Calculated band gap, shear modulus and Debye temperature of crystals that contain lithium

The 12 crystals that contain lithium in the table below are compared by their band gap, shear modulus and Debye temperature, which were computed with the unnamed plane-wave code at the PBEsol level. Calculations like these do not establish whether all of the crystals can be made in practice, and some of them exist only on paper.

```
crystal               band gap (eV)  shear modulus (GPa)  elastic Debye temperature (K)
Sr6Li2SbAsO12 (R-3)            3.17                   54                         448.64
Li2Al2TeSe3 (C2)               2.54                   16                         237.98
Li3In2CoO6 (C2/m)              1.29                   55                         483.50
LiAl2AgSe4 (I-4)               2.01                   18                         238.24
LiIn2AgS4 (I-4)                1.22                   16                         228.52
LiTiO2 (R-3m)                  0.00                   89                         747.50
LiScGe (P6_3mc)                0.00                   62                         495.83
Li3AlGa2O6 (C2/m)              4.49                   88                         707.03
Ba2SrCaLi4Bi4 (C2/m)           0.16                   25                         216.69
LiCoIrSi (R-3m)                0.00                  124                         504.78
Li2ScInO4 (I-4m2)              2.98                   63                         550.99
Li5ZrAs2N (P4/mmm)             0.00                   47                         481.81
```

LiScGe and LiCoIrSi have nearly the same Debye temperature (495.83 K and 504.78 K), but their shear modulus differs clearly, being 62 GPa for LiScGe and 124 GPa for LiCoIrSi. There is a tendency in the table for a higher Debye temperature to go together with a higher shear modulus, even if not every crystal fits it. An example that breaks the trend is Li2Al2TeSe3, whose Debye temperature of 237.98 K is higher than the 216.69 K of Ba2SrCaLi4Bi4, but whose shear modulus of 16 GPa is lower than the 25 GPa of Ba2SrCaLi4Bi4.